Calculations with HSE06@PBE in GPAW 26.7.0 provide the band gaps of the 7 crystals that contain sulfur shown in the table below. Prior to these calculations, all structures were relaxed with r2SCAN. The mean atomic mass given in the table is not a result of the calculations but follows directly from the formula.

| crystal | band gap (eV) | mean atomic mass (u) |
|---|---|---|
| BaMoS4 (I4_1/a) | 2.0 | 60.25 |
| Rb2Pt3Se2S2 (Cmmm) | 2.1 | 108.69 |
| Cs3AgS (P6_3/mmc) | 2.3 | 107.73 |
| TlBS3 (P2_1/c) | 2.5 | 62.27 |
| SnSO3 (P2_1/m) | 3.9 | 39.75 |
| Mg4Se3S5 (P1) | 1.3 | 41.20 |
| KPt2S3 (R-3m) | 2.1 | 87.57 |

Comparing the mean atomic mass with the band gap across the table reveals no consistent pattern. The band gap is largest for SnSO3, at 3.9 eV, and smallest for Mg4Se3S5, at 1.3 eV.